**Antimony-doped crystals that contain oxygen: maximum atomic spin moment, gap between filled and empty levels and distance to the site's neighbours**

Below are 13 antimony-doped crystals that contain oxygen. For each, the maximum atomic spin moment, gap between filled and empty levels and distance to the site's neighbours are given. The values come from r2SCAN calculations in the unnamed code.

| crystal | crystal structure | defect | max. spin moment of an atom (μB) | gap between filled and empty levels (eV) | mean distance to neighbours (Å) |
|---|---|---|---|---|---|
| ZrTiPb2O6 | P4mm | Sb-doped, cell of 40 atoms | 0.260 | 0.000 | 1.9252 |
| TiZnO3 | R-3 | Sb-doped, cell of 40 atoms | 0.157 | 0.069 | 2.0074 |
| ZrSiO4 | I4_1/amd | Sb-doped, cell of 36 atoms | 0.135 | 0.088 | 1.9188 |
| PbTiO3 | P2_1/m | Sb-doped, cell of 30 atoms | 0.362 | 0.126 | 2.2816 |
| Ca2SiO4 | I4/mmm | Sb-doped, cell of 35 atoms | 0.224 | 0.336 | 2.0356 |
| La2MgGeO6 | R-3 | Sb-doped, cell of 70 atoms | 0.217 | 0.509 | 2.0729 |
| Mg2SiO4 | Cmc2_1 | Sb-doped, cell of 42 atoms | 0.153 | 0.631 | 2.0890 |
| GeBi2O5 | Cmc2_1 | Sb-doped, cell of 32 atoms | 0.207 | 0.697 | 1.9794 |
| LuScSi2O7 | C2 | Sb-doped, cell of 44 atoms | 0.231 | 0.875 | 2.0196 |
| Al2SiGeO7 | Cm | Sb-doped, cell of 44 atoms | 0.165 | 1.135 | 1.9342 |
| YScSi2O7 | C2 | Sb-doped, cell of 33 atoms | 0.223 | 1.179 | 1.9468 |
| SiGeO4 | C2 | Sb-doped, cell of 36 atoms | 0.209 | 1.199 | 1.9673 |
| SrSiO3 | C2/c | Sb-doped, cell of 30 atoms | 0.284 | 1.266 | 1.9610 |

In this table the distance to the site's neighbours and the maximum atomic spin moment show no clear relation. For the 3 crystals that contain titanium, the maximum atomic spin moment averages 0.260 μB. The remaining crystals average 0.205 μB.